# Calculated distance to the site's neighbours and change in volume per atom for niobium-doped crystals

The table below gives distance to the site's neighbours and change in volume per atom for 8 niobium-doped crystals, all calculated with MACE-MPA-0 using MACE 0.3.16.

```
crystal	crystal structure	defect	mean distance to neighbours (Å)	change in volume (%)
HfZn2	cubic Laves	Nb-doped, cell of 24 atoms	3.041	-1.0
TiMo7	Cmmm	Nb-doped, cell of 32 atoms	2.752	0.4
ZnTe	wurtzite	Nb-doped, cell of 36 atoms	2.738	0.4
GaCuSe2	I-42d	Nb-doped, cell of 40 atoms	2.537	1.5
Zr2HfSiO8	Cmmm	Nb-doped, cell of 48 atoms	2.041	-0.5
KTaO3	cubic perovskite	Nb-doped, cell of 40 atoms	2.025	0.2
HfTi3O8	C222	Nb-doped, cell of 36 atoms	2.012	1.9
BaWO4	I4_1/a	Nb-doped, cell of 24 atoms	1.890	-0.8
```

Knowing the distance to the site's neighbours of a crystal here tells you little about its change in volume per atom. Of all entries, Nb-doped HfZn2 has the largest distance to the site's neighbours, at 3.041 Å, and Nb-doped BaWO4 has the smallest, at 1.890 Å. The 4 crystals that contain oxygen have a mean distance to the site's neighbours of 1.992 Å. The others average 2.767 Å.